## Calculated net spin moments per atom: crystals of space group I4mm that contain oxygen

Calculated net spin moments per atom are given here for 10 crystals of space group I4mm that contain oxygen. The method is r2SCAN, and the program is VASP. The crystal structures had been relaxed beforehand with PBE+U. The mean atomic mass is not a calculated result. It follows from the formula.

| crystal | mean atomic mass (u) | net moment per atom (μB) |
|---|---|---|
| Li6MnO5 | 14.7 | 0.25 |
| K2V5O13 | 27.0 | 0.05 |
| K2V4MnO13 | 27.2 | 0.15 |
| Cs2V5O13 | 36.4 | 0.05 |
| Sr5VCr2O10 | 41.8 | 0.10 |
| Sr3FeMoO7 | 43.9 | 0.00 |
| Ba2Sc2NiO6 | 47.2 | 0.18 |
| Sr3CrReO7 | 51.1 | 0.00 |
| Ba3VFeO7 | 52.6 | 0.00 |
| VTl6O5 | 113.1 | 0.00 |

Crystals with a higher mean atomic mass mostly have a smaller net spin moment per atom. The rule has exceptions. The tendency fails for Ba2Sc2NiO6 and K2V5O13. The mean atomic mass is 47.2 u for Ba2Sc2NiO6 and 27.0 u for K2V5O13. The net spin moment per atom is 0.18 μB for Ba2Sc2NiO6 and 0.05 μB for K2V5O13, so that of Ba2Sc2NiO6 is larger.